Crystals of three elements: density of states near the Fermi level, volume per atom and formation energy

Below are 8 crystals of three elements. For each, density of states near the Fermi level, volume per atom and formation energy were computed with PBEsol in Quantum ESPRESSO.

```
crystal  structure  DOS within 0.2 eV of the Fermi level (states/eV per atom)  volume per atom (Å³)  formation energy (eV/atom)
Si5GeC2        R3m                                                        0.2                 14.40                       0.307
ZrTa3C4       R-3m                                                        0.3                 11.32                      −0.770
TaGaNi2    Heusler                                                        0.5                 12.85                      −0.381
NbCrGe       P-62m                                                        0.6                 14.31                      −0.332
ZrAlC2      P4/mmm                                                        0.6                 11.50                      −0.017
Cu2AgIr       C2/m                                                        0.7                 13.55                       0.242
ZrRu2N3       Immm                                                        0.7                 10.16                      −0.349
TiV4Mo       F-43m                                                        1.4                 14.02                      −0.010
```

Sort the rows by formation energy, and the volume per atom mostly rises along with it. Cu2AgIr breaks the tendency. With 0.242 eV/atom, its formation energy is higher than the −0.332 eV/atom of NbCrGe. Its volume per atom of 13.55 Å³ is smaller than the 14.31 Å³ of NbCrGe. The mean volume per atom is 10.99 Å³ for the 3 crystals that contain zirconium, and 13.83 Å³ for the rest.